## Calculated refractive index at 193 nm and reflectance at 589 nm of crystals that contain tin

The table lists the calculated refractive index at 193 nm and reflectance at 589 nm of 6 crystals that contain tin, obtained with r2SCAN+rVV10 (shifted to the HSE06 gap) in VASP.

| crystal | structure | refractive index at 193 nm | reflectance at 589 nm (%) |
|---|---|---|---|
| Ge3SnO6 | R3 | 2.00 | 12.1 |
| SnSe | Pnma | 1.22 | 46.0 |
| GeSnO3 | R-3 | 1.87 | 12.5 |
| Sn2O3 | R-3 | 1.78 | 13.5 |
| GeSn3O6 | R3 | 1.83 | 12.9 |
| SnPb5O8 | P-1 | 1.96 | 16.1 |

Ge3SnO6 has the highest refractive index at 193 nm in the table (2.00), and SnSe has the lowest refractive index at 193 nm (1.22). Crystals with a higher refractive index at 193 nm tend to have a lower reflectance at 589 nm. Against this tendency, SnPb5O8 has a higher refractive index at 193 nm than GeSn3O6 (1.96 and 1.83) and still a higher reflectance at 589 nm (16.1 % and 12.9 %).